In this round I calculated outward shift of the neighbours and maximum shift of a host atom for 9 point defects in crystals that contain tungsten using UPET with PET-MAD-S 1.6, and I list the values here.

| crystal | crystal structure | defect | mean outward shift of neighbours (Å) | max. shift of a host atom (Å) |
|---|---|---|---|---|
| W2MoSi6 | C222 | W-on-Mo antisite, cell of 36 atoms | 0.001 | 0.0 |
| WSi2 | I4/mmm | W vacancy, −0.5% biaxial strain in the (001) plane, cell of 26 atoms | -0.019 | 0.0 |
| Ti3Al8W | Amm2 | W-on-Ti antisite (site 1 of 3), cell of 36 atoms | -0.020 | 0.0 |
| WMoC2 | Pmm2 | C vacancy (next to 4 Mo and 2 W), cell of 31 atoms | 0.026 | 0.0 |
| NbAlWC | P-6m2 | Nb-on-W antisite, cell of 32 atoms | 0.017 | 0.1 |
| Ta3W2 | Fmmm | W vacancy, cell of 34 atoms | -0.026 | 0.1 |
| Nb2WCN2 | P3m1 | Nb vacancy (next to 3 C and 3 N), cell of 23 atoms | 0.065 | 0.1 |
| WN | wurtzite | W vacancy, cell of 35 atoms | 0.075 | 0.3 |
| Ti2WMoSi4 | Pmm2 | Si vacancy (next to 1 Mo, 6 Si, 4 Ti and 1 W), cell of 31 atoms | -0.112 | 0.7 |

The W vacancy in WN comes out with the largest outward shift of the neighbours in the table, 0.075 Å, while the smallest outward shift of the neighbours, -0.112 Å, belongs to the Si vacancy in Ti2WMoSi4. Knowing the outward shift of the neighbours of a crystal here tells me little about its maximum shift of a host atom. The mean outward shift of the neighbours differs between the two groups, at -0.043 Å for the 3 crystals that contain silicon and 0.023 Å for all others.